**Table of mean nearest-neighbour distance, minimum direct gap and density for crystals of four elements**

The table below covers 9 crystals of four elements. Its columns give the mean nearest-neighbour distance, minimum direct gap and density. None of these values was measured. They come from LDA calculations in SIESTA 5.4.2.

\begin{tabular}{lrrrr}
\hline
crystal & structure & mean nearest-neighbour distance (Å) & minimum direct gap (eV) & density (g/cm³) \\
\hline
HfSi2GeO8 & P3m1 & 1.65 & 4.048 & 2.919 \\
KGaGeO4 & P6\_3 & 1.92 & 3.278 & 3.875 \\
CaHfAl2O6 & P4/mmm & 1.94 & 2.892 & 6.535 \\
Sr2NbInO6 & Fm-3m & 2.15 & 3.703 & 5.984 \\
HfTiN2Cl2 & Pmm2 & 2.18 & 0.897 & 5.313 \\
Ga2InAs2P & Imm2 & 2.44 & 0.297 & 5.182 \\
W2Mo2Se7S & P3m1 & 2.51 & 0.951 & 8.211 \\
Mg4Te2SeS & P3m1 & 2.59 & 1.678 & 3.393 \\
ZnCd3Te3Se & R3m & 2.66 & 0.420 & 5.917 \\
\hline
\end{tabular}

- Crystals with a larger mean nearest-neighbour distance tend to have a smaller minimum direct gap.
- The tendency does not always hold. For Mg4Te2SeS the mean nearest-neighbour distance is 2.59 Å, for HfTiN2Cl2 it is 2.18 Å. The minimum direct gap of Mg4Te2SeS is 1.678 eV, which is larger than the 0.897 eV of HfTiN2Cl2.
- A similar mean nearest-neighbour distance does not mean a similar minimum direct gap. Sr2NbInO6 and HfTiN2Cl2 show this: 2.15 Å and 2.18 Å for the mean nearest-neighbour distance, but 3.703 eV and 0.897 eV for the minimum direct gap.
- The largest mean nearest-neighbour distance belongs to ZnCd3Te3Se (2.66 Å). The smallest mean nearest-neighbour distance belongs to HfSi2GeO8 (1.65 Å).

Keep in mind that LDA tends to give slightly too small volumes. That makes the densities slightly too high.